For 8 crystals of space group P4/m, the net spin moment per atom and lattice parameter c given here were calculated with PBE+U, using VASP 6.6.1.

```
crystal        net moment per atom (μB)  c (Å)
SrFe5O8                           0.000  3.371
Ca3Gd4Pt4Sn13                     1.201  4.612
Eu7InCo4Ge12                      2.053  4.445
SrNbNi4O8                         0.375  4.163
Ba4CaV5O15                        0.200  4.018
Ba4CaCr5O15                       0.401  4.034
Gd7InFe4Ge12                      1.885  4.268
Eu7Ga12InCo4                      2.107  4.495
```

Among the crystals listed, Ca3Gd4Pt4Sn13 has the largest lattice parameter c, at 4.612 Å, and SrFe5O8 the smallest, at 3.371 Å. Crystals with a larger net spin moment per atom tend, on the whole, to have a larger lattice parameter c as well. Eu7InCo4Ge12 and Ca3Gd4Pt4Sn13 illustrate that the relation is not strict: Eu7InCo4Ge12 has the larger net spin moment per atom of the two (2.053 μB against 1.201 μB), yet the smaller lattice parameter c (4.445 Å against 4.612 Å). Separating the 4 crystals that contain oxygen from the others gives mean lattice parameter c values of 3.897 Å and 4.455 Å respectively.